Crystals of two elements and their effective hole mass, band gap and effective electron mass

Listed below are 11 crystals of two elements together with their effective hole mass, band gap and effective electron mass. These values were obtained from calculations with mBJ performed in VASP. The crystal structures had been relaxed beforehand with r2SCAN. The mean atomic mass required no calculation of the crystal and was obtained from the formula alone.

\begin{tabular}{lrrrrr}
\hline
crystal & structure & hole mass (mₑ) & mean atomic mass (u) & band gap (eV) & electron mass (mₑ) \\
\hline
Cs3Sb & Fm-3m & 1.0 & 130 & 1.55 & 0.483 \\
HgS & P6\_3mc & 0.2 & 116 & 0.66 & 0.087 \\
Cs2Se3 & Cmc2\_1 & 3.6 & 101 & 1.55 & 0.629 \\
GaAs & zinc blende & 0.2 & 72 & 1.54 & 0.087 \\
CdS & wurtzite & 0.6 & 72 & 2.69 & 0.252 \\
AlAs & zinc blende & 0.3 & 51 & 2.18 & 0.355 \\
ZnS & P6\_3mc & 0.6 & 49 & 3.80 & 0.268 \\
Si5Sn & P2\_1/m & 0.3 & 43 & 0.78 & 0.296 \\
SeO3 & R-3c & 1.0 & 32 & 1.98 & 0.680 \\
TiO2 & I4\_1/amd & 1.9 & 27 & 3.17 & 0.856 \\
Al2O3 & Ia-3 & 4.1 & 20 & 7.40 & 0.424 \\
\hline
\end{tabular}

Crystals with a larger effective hole mass generally also had a larger effective electron mass. A comparison of Al2O3 and SeO3 gave a contrary result: Al2O3 had a larger effective hole mass (4.1 mₑ, against 1.0 mₑ for SeO3), but its effective electron mass was smaller (0.424 mₑ, against 0.680 mₑ). For the rest of the table the mean effective electron mass was 0.307 mₑ, whereas for the 3 crystals that contain oxygen it was 0.653 mₑ.